## Table of density of states near the Fermi level and work function for films that contain nitrogen

The density of states near the Fermi level and work function given here for 13 films that contain nitrogen are calculated values (PBEsol, GPAW).

| crystal | crystal structure | film | DOS within 0.2 eV of the Fermi level (states/eV per atom) | work function (eV) |
|---|---|---|---|---|
| Ti2N(110) | I4_1/amd | 4.4 Å | 1.25 | 3.32 |
| Ti2Mo2CN(100) | Imm2 | 6.3 Å | 0.93 | 3.84 |
| TiMoN2(11-20) | P-6m2 | 5.2 Å | 0.68 | 3.31 |
| TiWN(11-20) | P3m1 | 4.5 Å | 0.66 | 3.42 |
| Ba2N(10-11) | R-3m | 16.8 Å | 0.61 | 2.09 |
| Ta3CN2(010) | Amm2 | 9.2 Å | 0.50 | 4.50 |
| HfNb2CN2(010) | Imm2 | 4.4 Å | 0.47 | 3.05 |
| Hf2Ti3N5(001) | Immm | 22.9 Å | 0.45 | 3.61 |
| ZrTi4N5(001) | Immm | 22.7 Å | 0.43 | 3.06 |
| ZrN(10-10) | – | 8 Å, Zr at the surface | 0.38 | 3.45 |
| HfWN2(10-10) | P-3m1 | 7.6 Å | 0.29 | 3.58 |
| InN(110) | rock salt | 11.5 Å | 0.17 | 4.48 |
| TiAl2N3(010) | Pmmn | 6.1 Å | 0.17 | 3.13 |

The work function ranges from 2.09 eV for Ba2N(10-11) to 4.50 eV for Ta3CN2(010). The density of states near the Fermi level and the work function show no systematic relation here.